The table lists the heat capacity at 300 K and bulk modulus of 19 crystals that contain selenium, as calculated with PET-OMAD-S in UPET.

<table>
<tr><th>crystal</th><th>structure</th><th>isobaric heat capacity at 300 K (J/(K·mol of atoms))</th><th>bulk modulus (GPa)</th></tr>
<tr><td>LiTlSe2</td><td>I-42d</td><td>23.2</td><td>29.99</td></tr>
<tr><td>NaScSe2</td><td>R-3m</td><td>24.3</td><td>44.98</td></tr>
<tr><td>Al2CdSe4</td><td>I-4</td><td>23.0</td><td>35.73</td></tr>
<tr><td>SiSe2</td><td>Cc</td><td>22.5</td><td>19.47</td></tr>
<tr><td>Cd2TeSe</td><td>Cm</td><td>24.3</td><td>44.95</td></tr>
<tr><td>Zn4SeS3</td><td>P-43m</td><td>22.9</td><td>71.78</td></tr>
<tr><td>CsLiSe</td><td>P4/nmm</td><td>24.2</td><td>20.41</td></tr>
<tr><td>AlGaCu2Se4</td><td>I-4</td><td>23.5</td><td>68.56</td></tr>
<tr><td>CdPbSe2</td><td>R-3m</td><td>25.5</td><td>57.10</td></tr>
<tr><td>KYSe2</td><td>R-3m</td><td>24.6</td><td>39.23</td></tr>
<tr><td>GeSnSeS</td><td>R3m</td><td>24.8</td><td>45.60</td></tr>
<tr><td>Mg3ZnSe4</td><td>P-43m</td><td>23.3</td><td>49.39</td></tr>
<tr><td>AlInHgSe4</td><td>I-4</td><td>23.6</td><td>31.01</td></tr>
<tr><td>MgCdSe2</td><td>R3m</td><td>23.6</td><td>49.26</td></tr>
<tr><td>MgZnSe2</td><td>Cm</td><td>23.4</td><td>53.30</td></tr>
<tr><td>GaCuSe2</td><td>I-42d</td><td>23.8</td><td>66.88</td></tr>
<tr><td>Mg5Se4S</td><td>Immm</td><td>24.1</td><td>64.59</td></tr>
<tr><td>Zn3CdSe4</td><td>Cm</td><td>23.9</td><td>58.48</td></tr>
<tr><td>Sr4TeSe3</td><td>Pm-3m</td><td>24.8</td><td>45.59</td></tr>
</table>

The values in the table give no indication of a clear link between the heat capacity at 300 K and the bulk modulus. Although AlGaCu2Se4 and AlInHgSe4 have almost equal heat capacities at 300 K, 23.5 J/(K·mol of atoms) and 23.6 J/(K·mol of atoms), their bulk moduli are clearly different, at 68.56 GPa and 31.01 GPa. Of all entries, the heat capacity at 300 K is highest for CdPbSe2 (25.5 J/(K·mol of atoms)) and lowest for SiSe2 (22.5 J/(K·mol of atoms)).